Computed Fermi velocity and density of states near the Fermi level for crystals with the rock-salt structure

For 7 crystals with the rock-salt structure, the Fermi velocity and density of states near the Fermi level have been calculated with PBEsol+SOC, using Elk. The results are collected in the table below. The structures used here were relaxed beforehand with PBE. The mean atomic mass is included for reference. It is obtained from the formula and does not depend on the calculations.

```
crystal,mean Fermi velocity (×10⁵ m/s),mean atomic mass (u),DOS within 0.2 eV of the Fermi level (states/eV per atom)
InTe,9.18,121.2,0.51
YTe,7.72,108.3,0.58
TaP,6.90,106.0,0.69
InSe,8.12,96.9,0.52
HfN,10.62,96.2,0.31
LaS,6.74,85.5,0.59
InS,7.50,73.4,0.51
```

The table shows a tendency for the density of states near the Fermi level to decrease as the Fermi velocity increases, though not without exceptions. InSe and InS form an exception: the higher Fermi velocity belongs to InSe (8.12 ×10⁵ m/s, compared with 7.50 ×10⁵ m/s), whereas its density of states near the Fermi level (0.52 states/eV per atom) is higher than that of InS (0.51 states/eV per atom).